We start with 8 point defects in crystals that contain oxygen. Their outward shift of the neighbours and gap between filled and empty levels were calculated with PBEsol in the unnamed plane-wave code, and the table shows the results.

```
crystal	crystal structure	defect	mean outward shift of neighbours (Å)	gap between filled and empty levels (eV)
CaHf2PbO6	Imm2	Ca-on-Pb antisite, cell of 40 atoms	-0.13	3.46
BaHgO2	R-3m	Hg-on-Ba antisite, cell of 28 atoms	-0.19	1.75
HfTiPb2O6	Pmm2	O vacancy (next to 1 Hf and 1 Ti), cell of 39 atoms	0.12	0.69
HfTiV2O8	Cm	V vacancy (5-fold site), cell of 35 atoms	0.16	0.32
GaInCu2O4	Pmma	Cu vacancy (site 2 of 2), cell of 31 atoms	0.07	0.00
Si3Sn9O16	C222	Sn vacancy (site 2 of 3), cell of 27 atoms	0.13	0.00
CaTi2PbO6	P4mm	Ca-on-Ti antisite (site 2 of 2), cell of 40 atoms	0.20	0.00
Al2GaInO6	R3	Al vacancy (site 2 of 2), cell of 39 atoms	0.21	0.00
```

Taking the mean gap between filled and empty levels of the 3 crystals that contain hafnium gives 1.49 eV, and the same mean for all the others gives 0.35 eV. As a rule, though not without exceptions, the crystals whose gap between filled and empty levels is larger have a smaller outward shift of the neighbours. The V vacancy in HfTiV2O8 and the Cu vacancy in GaInCu2O4 are an example that does not fit. Although the gap between filled and empty levels of the V vacancy in HfTiV2O8 is larger (0.32 eV, versus 0.00 eV for the Cu vacancy in GaInCu2O4), its outward shift of the neighbours is larger (0.16 Å, versus 0.07 Å).